## Computed band gap and maximum atomic spin moment for films that contain manganese

Here we have 6 films that contain manganese, and for each one the table lists the band gap and maximum atomic spin moment, all calculated with HSE06 in VASP 6.6.1. Before any of these calculations, the crystal structures had been relaxed with PBEsol, which is another method.

```
crystal	crystal structure	film	band gap (eV)	max. spin moment of an atom (μB)
MnHgTeSe(11-20)	P3m1	6.6 Å	1.550	4.48
YMnS2(001)	–	11 Å, Mn at the surface	0.000	4.43
MnTe2(001)	Pa-3	6.3 Å	0.000	4.00
MnCdTe2(11-20)	P3m1	4.5 Å	2.544	4.50
MnWO4(001)	P2/c	5.0 Å	4.062	4.50
MnTe(11-20)	wurtzite	4.4 Å	2.472	4.55
```

There's a trend here: go to a larger maximum atomic spin moment and the band gap tends to be larger too. One exception is MnTe(11-20) against MnWO4(001): MnTe(11-20) has the larger maximum atomic spin moment (4.55 μB against 4.50 μB), yet its band gap is smaller, 2.472 eV against 4.062 eV. In maximum atomic spin moment, MnHgTeSe(11-20) and MnWO4(001) are almost level, 4.48 μB against 4.50 μB. In band gap they are clearly apart, 1.550 eV against 4.062 eV.